This table gives calculated values of the volume per atom and density for 13 crystals that contain strontium. The calculations used PET-OMat-S and were carried out in UPET 0.3.1. The column for mean atomic mass is derived from the composition of each crystal rather than from the calculations.

\begin{tabular}{lrrrr}
\hline
crystal & structure & volume per atom (Å³) & mean atomic mass (u) & density (g/cm³) \\
\hline
BaSrV2O6 & P-6m2 & 13.86 & 42.28 & 5.065 \\
BaSrTiPbO6 & Pmm2 & 14.77 & 57.60 & 6.475 \\
SrCaNb2O6 & P4/mmm & 13.48 & 40.95 & 5.045 \\
SrCaTaAlO6 & F-43m & 11.88 & 43.16 & 6.032 \\
BaSrTaAlO6 & F-43m & 12.62 & 52.89 & 6.959 \\
SrMnP2 & P4/nmm & 19.05 & 51.13 & 4.457 \\
Sr2HfO4 & I4/mmm & 15.50 & 59.68 & 6.393 \\
BaSr2Nb3O9 & P4/mmm & 13.88 & 49.02 & 5.863 \\
BaSrTi2O6 & P4/mmm & 12.69 & 41.67 & 5.453 \\
Sr3Hg3As2P & P-6 & 26.60 & 116.16 & 7.252 \\
SrZrO3 & P4mm & 14.63 & 45.37 & 5.150 \\
BaSr2S3 & P-3m1 & 29.72 & 68.12 & 3.806 \\
SrTi2SnO6 & Fm-3m & 12.29 & 39.81 & 5.379 \\
\hline
\end{tabular}

- The values of the volume per atom span the interval between 11.88 Å³, found for SrCaTaAlO6, and 29.72 Å³, found for BaSr2S3.
- The volume per atom and the mean atomic mass vary largely in the same direction: a larger volume per atom usually coincides with a higher mean atomic mass.
- One deviation concerns BaSrV2O6 and BaSrTaAlO6. The volume per atom is larger for BaSrV2O6, at 13.86 Å³ against 12.62 Å³, but the mean atomic mass of BaSrV2O6, 42.28 u, is lower than that of BaSrTaAlO6, 52.89 u.
- Taken as a group, the 10 crystals that contain oxygen reach a mean volume per atom of 13.56 Å³. The mean for the rest of the table is 25.12 Å³.